Crystals that contain platinum: maximum atomic spin moment and volume per atom

Calculations with rSCAN in VASP gave the maximum atomic spin moment and volume per atom of the 10 crystals that contain platinum in this table.

```
crystal               max. spin moment of an atom (μB)  volume per atom (Å³)
Ni3Pt (Cu3Au type)                                0.84                 11.87
VPtSi (half-Heusler)                              1.11                 16.19
VPt (CsCl type)                                   2.08                 15.10
Fe3Pt (Cu3Au type)                                3.04                 13.06
Fe3Co2Pt (P-3m1)                                  3.12                 12.36
CrFeNiPt (Pmm2)                                   3.12                 12.84
FePt (P4/mmm)                                     3.23                 13.88
CrFePdPt (Pmm2)                                   3.38                 14.20
FePt3 (Cu3Au type)                                3.50                 14.72
CrFeAuPt (Pmm2)                                   3.60                 14.91
```

Of these, CrFeAuPt has the largest maximum atomic spin moment (3.60 μB) and Ni3Pt the smallest maximum atomic spin moment (0.84 μB). In this table, volume per atom and maximum atomic spin moment show no clear relation. Averaged over the 7 crystals that contain iron, the maximum atomic spin moment is 3.28 μB, against 1.34 μB for the others.